### Density and mean nearest-neighbour distance, calculated for crystals of space group Cmcm

We calculated density and mean nearest-neighbour distance for 16 crystals of space group Cmcm with PET-MAD-S 1.6, running UPET. The values follow. Mean atomic mass needs no calculation and is derived from the formula.

```json
[
  {"crystal": "YSc3GaN5", "density (g/cm³)": 5.1, "mean atomic mass (u)": 36, "mean nearest-neighbour distance (Å)": 2.1821},
  {"crystal": "ScCu", "density (g/cm³)": 5.1, "mean atomic mass (u)": 54, "mean nearest-neighbour distance (Å)": 2.6616},
  {"crystal": "NaBH4", "density (g/cm³)": 1.1, "mean atomic mass (u)": 6, "mean nearest-neighbour distance (Å)": 1.3950},
  {"crystal": "Ta3Ru", "density (g/cm³)": 16.0, "mean atomic mass (u)": 161, "mean nearest-neighbour distance (Å)": 2.7608},
  {"crystal": "AgI", "density (g/cm³)": 6.8, "mean atomic mass (u)": 117, "mean nearest-neighbour distance (Å)": 2.9635},
  {"crystal": "AuI", "density (g/cm³)": 9.3, "mean atomic mass (u)": 162, "mean nearest-neighbour distance (Å)": 2.9076},
  {"crystal": "ReBiO4", "density (g/cm³)": 9.6, "mean atomic mass (u)": 77, "mean nearest-neighbour distance (Å)": 1.9934},
  {"crystal": "Hf3AlN", "density (g/cm³)": 11.5, "mean atomic mass (u)": 115, "mean nearest-neighbour distance (Å)": 2.3628},
  {"crystal": "HfSi2", "density (g/cm³)": 8.1, "mean atomic mass (u)": 78, "mean nearest-neighbour distance (Å)": 2.5534},
  {"crystal": "ScZnPd", "density (g/cm³)": 7.0, "mean atomic mass (u)": 72, "mean nearest-neighbour distance (Å)": 2.6841},
  {"crystal": "C", "density (g/cm³)": 3.2, "mean atomic mass (u)": 12, "mean nearest-neighbour distance (Å)": 1.5223},
  {"crystal": "TiSi2", "density (g/cm³)": 4.1, "mean atomic mass (u)": 35, "mean nearest-neighbour distance (Å)": 2.4825},
  {"crystal": "Pb2O3", "density (g/cm³)": 10.0, "mean atomic mass (u)": 92, "mean nearest-neighbour distance (Å)": 2.2429},
  {"crystal": "TiNi", "density (g/cm³)": 6.5, "mean atomic mass (u)": 53, "mean nearest-neighbour distance (Å)": 2.5245},
  {"crystal": "Al2GaAs3", "density (g/cm³)": 4.4, "mean atomic mass (u)": 58, "mean nearest-neighbour distance (Å)": 2.4699},
  {"crystal": "HfPt", "density (g/cm³)": 16.7, "mean atomic mass (u)": 187, "mean nearest-neighbour distance (Å)": 2.7379}
]
```

Broadly, mean nearest-neighbour distance rises with mean atomic mass. An exception is ReBiO4. Its mean atomic mass, 77 u, is higher than that of TiSi2, 35 u, but its mean nearest-neighbour distance, 1.9934 Å, is smaller than the 2.4825 Å of TiSi2.